For 16 films that contain oxygen, mean nearest-neighbour distance and ionisation energy were calculated with PBEsol, using VASP 6.6.1.

<table>
<tr><th>crystal</th><th>crystal structure</th><th>film</th><th>mean nearest-neighbour distance (Å)</th><th>ionisation energy (eV)</th></tr>
<tr><td>HfO2(100)</td><td>P4_2/nmc</td><td>16.0 Å</td><td>2.04</td><td>5.55</td></tr>
<tr><td>ZnSnO3(001)</td><td>C2/m</td><td>11.8 Å</td><td>1.95</td><td>7.79</td></tr>
<tr><td>Si2SeO3(0001)</td><td>–</td><td>7 Å, Se at the surface</td><td>1.70</td><td>6.46</td></tr>
<tr><td>Hf3Se2O4(101)</td><td>–</td><td>9 Å, Se at the surface</td><td>2.27</td><td>5.83</td></tr>
<tr><td>SnO2(100)</td><td>–</td><td>11 Å, O at the surface</td><td>2.04</td><td>7.28</td></tr>
<tr><td>Sb2PClO(100)</td><td>P4/nmm</td><td>7.8 Å</td><td>2.39</td><td>4.77</td></tr>
<tr><td>Ca4Bi2O(100)</td><td>I4/mmm</td><td>4.7 Å</td><td>2.64</td><td>3.30</td></tr>
<tr><td>ScAlO3(001)</td><td>Pnma</td><td>9.8 Å</td><td>1.91</td><td>6.39</td></tr>
<tr><td>In2O3(0001)</td><td>R-3c</td><td>7.2 Å</td><td>2.07</td><td>6.77</td></tr>
<tr><td>Sn2PbO3(010)</td><td>P2_1/m</td><td>3.9 Å</td><td>2.12</td><td>4.99</td></tr>
<tr><td>RbO(100)</td><td>Immm</td><td>4.2 Å</td><td>2.07</td><td>1.88</td></tr>
<tr><td>KGdO2(11-20)</td><td>R-3m</td><td>5.2 Å</td><td>2.35</td><td>3.07</td></tr>
<tr><td>BiPO4(001)</td><td>Cmcm</td><td>3.6 Å</td><td>1.66</td><td>7.09</td></tr>
<tr><td>LiIO3(10-10)</td><td>P6_3</td><td>9.4 Å</td><td>1.85</td><td>6.51</td></tr>
<tr><td>TeO2(001)</td><td>P4_32_12</td><td>9.3 Å</td><td>1.89</td><td>5.30</td></tr>
<tr><td>Mg2As2O7(110)</td><td>C2/m</td><td>15.3 Å</td><td>1.76</td><td>7.62</td></tr>
</table>

A lower ionisation energy is mostly found in crystals whose mean nearest-neighbour distance is larger. In2O3(0001) does not fit this trend. Its mean nearest-neighbour distance is larger than that of TeO2(001) (2.07 Å against 1.89 Å), yet its ionisation energy is higher (6.77 eV against 5.30 eV). ZnSnO3(001) and Si2SeO3(0001) likewise go against the tendency. The mean nearest-neighbour distance of ZnSnO3(001) is larger (1.95 Å against 1.70 Å), and still its ionisation energy is higher (7.79 eV against 6.46 eV). The ionisation energy is highest for ZnSnO3(001), at 7.79 eV, and lowest for RbO(100), at 1.88 eV. For SnO2(100) and RbO(100) the mean nearest-neighbour distance is close, 2.04 Å and 2.07 Å, while the ionisation energy is clearly apart, 7.28 eV and 1.88 eV.